Density, net spin moment per atom and mean nearest-neighbour distance for a set of crystals that contain europium

The density, net spin moment per atom and mean nearest-neighbour distance of 14 crystals that contain europium are collected here. Each value is the result of a calculation with PBEsol in VASP.

| crystal | density (g/cm³) | net moment per atom (μB) | mean nearest-neighbour distance (Å) |
|---|---|---|---|
| EuRh2SiAs (Cmcm) | 9.01 | 1.37 | 2.524 |
| EuAgAs (P6_3/mmc) | 8.33 | 2.33 | 2.793 |
| Eu2AgGe (Heusler) | 8.20 | 3.40 | 3.170 |
| EuPd2Si2 (I4/mmm) | 8.11 | 1.36 | 2.569 |
| EuZnSb (P6_3/mmc) | 7.72 | 2.40 | 2.829 |
| Eu2TeSe (P4/mmm) | 7.16 | 3.48 | 3.092 |
| LaEuTi2O6 (P4/mmm) | 6.78 | 0.68 | 2.103 |
| EuMn2P2 (P-3m1) | 6.58 | 2.07 | 2.369 |
| SrEuTi2O6 (Fm-3m) | 6.10 | 0.68 | 2.104 |
| KEuNi2As2 (P-3m1) | 5.97 | 0.96 | 2.622 |
| EuZrSO2 (P4/mmm) | 5.93 | 1.40 | 2.322 |
| EuNb2O6 (P4/mmm) | 5.92 | 0.74 | 2.038 |
| EuH2 (rutile) | 5.30 | 2.33 | 2.272 |
| SrEuSi3Ge (Imm2) | 5.10 | 1.13 | 2.601 |

Where the mean nearest-neighbour distance is larger, the net spin moment per atom is mostly larger too. Compare KEuNi2As2 with EuH2. With 2.622 Å against 2.272 Å, KEuNi2As2 has the larger mean nearest-neighbour distance. Its net spin moment per atom, however, is smaller, at 0.96 μB against 2.33 μB. The mean nearest-neighbour distance is largest for Eu2AgGe, at 3.170 Å, and smallest for EuNb2O6, at 2.038 Å.